Crystals of space group P-6m2, electron–phonon coupling constant, longitudinal speed of sound, c-axis phonon-limited resistivity at 300 K and elastic constant C33

This table lists the electron–phonon coupling constant, longitudinal speed of sound, c-axis phonon-limited resistivity at 300 K and elastic constant C33 of 11 crystals of space group P-6m2, which I calculated with PBEsol in the unnamed plane-wave code.

<table>
<tr><th>crystal</th><th>electron–phonon coupling λ</th><th>longitudinal speed of sound (km/s)</th><th>c-axis phonon-limited resistivity at 300 K (μΩ cm)</th><th>C33 (GPa)</th></tr>
<tr><td>TiCo6W</td><td>0.20</td><td>6.545</td><td>10.81</td><td>538.5</td></tr>
<tr><td>HfNb3N4</td><td>0.21</td><td>7.677</td><td>92.20</td><td>652.6</td></tr>
<tr><td>NbCo6W</td><td>0.21</td><td>6.473</td><td>10.99</td><td>549.4</td></tr>
<tr><td>TiCo6Mo</td><td>0.22</td><td>6.988</td><td>11.40</td><td>527.2</td></tr>
<tr><td>HfNb5N6</td><td>0.25</td><td>7.947</td><td>34.47</td><td>658.4</td></tr>
<tr><td>Cu6RhIr</td><td>0.26</td><td>4.677</td><td>26.30</td><td>340.7</td></tr>
<tr><td>TiNi6Si4</td><td>0.32</td><td>6.852</td><td>35.56</td><td>302.2</td></tr>
<tr><td>Zr2Ta2VN5</td><td>0.36</td><td>7.301</td><td>117.85</td><td>766.4</td></tr>
<tr><td>Zn3Pt</td><td>0.38</td><td>4.067</td><td>7.57</td><td>210.8</td></tr>
<tr><td>Zr2TiNbN4</td><td>0.64</td><td>8.196</td><td>21.05</td><td>581.6</td></tr>
<tr><td>VMo3N4</td><td>0.81</td><td>8.742</td><td>36.12</td><td>820.9</td></tr>
</table>

The longitudinal speed of sound ranges from 4.067 km/s for Zn3Pt up to 8.742 km/s for VMo3N4. As a rule, the elastic constant C33 is higher where the longitudinal speed of sound is higher, though not in every case. Compare Zr2TiNbN4 with Zr2Ta2VN5. With 8.196 km/s against 7.301 km/s, Zr2TiNbN4 has a higher longitudinal speed of sound, yet its elastic constant C33 of 581.6 GPa is lower than the 766.4 GPa of Zr2Ta2VN5. TiCo6Mo is a further exception when compared with NbCo6W. Its longitudinal speed of sound of 6.988 km/s is higher than the 6.473 km/s of NbCo6W, and still its elastic constant C33 of 527.2 GPa is lower than the 549.4 GPa of NbCo6W. The 5 crystals that contain nitrogen have a mean longitudinal speed of sound of 7.973 km/s, the others one of 5.934 km/s.